### Maximum zone-centre phonon frequency without LO shift and bulk modulus in crystals of four elements

Here we look at 9 crystals of four elements. The table shows their maximum zone-centre phonon frequency without LO shift and bulk modulus. We calculated these values with PBE, using Quantum ESPRESSO 7.5. The column with the mean atomic mass needs no calculation. You can get it from the formula alone.

| crystal | structure | mean atomic mass (u) | max. phonon at Γ, no LO shift (cm⁻¹) | bulk modulus (GPa) |
|---|---|---|---|---|
| CsRbHfCl6 | F-43m | 67.73 | 316 | 9 |
| CsRbSnCl6 | F-43m | 61.09 | 282 | 9 |
| CsTlICl | P4mm | 124.91 | 115 | 10 |
| Ba2SrPbO | P4/mmm | 117.10 | 189 | 37 |
| MgZn2CdTe4 | P3m1 | 97.23 | 265 | 38 |
| In3SbAsP | P3m1 | 95.35 | 277 | 47 |
| AlGa2AsP2 | P3m1 | 50.55 | 413 | 73 |
| AlGaPN | P3m1 | 35.42 | 654 | 101 |
| Sc2TaNbN4 | P-6m2 | 52.47 | 673 | 264 |

There is a tendency in the table. Crystals with a higher maximum zone-centre phonon frequency without LO shift generally show a lower mean atomic mass. It holds for most crystals, but not necessarily for all. Not every crystal follows this trend. Compare CsRbHfCl6 with CsRbSnCl6. CsRbHfCl6 has the higher maximum zone-centre phonon frequency without LO shift of the two, 316 cm⁻¹ against 282 cm⁻¹. Yet its mean atomic mass is higher, 67.73 u against 61.09 u. Which crystal has the highest maximum zone-centre phonon frequency without LO shift? The answer is Sc2TaNbN4, with 673 cm⁻¹. The lowest maximum zone-centre phonon frequency without LO shift is found for CsTlICl, with 115 cm⁻¹. Now split the table into two groups. 3 crystals contain chlorine. Their mean maximum zone-centre phonon frequency without LO shift is 238 cm⁻¹. The remaining crystals have a mean maximum zone-centre phonon frequency without LO shift of 412 cm⁻¹.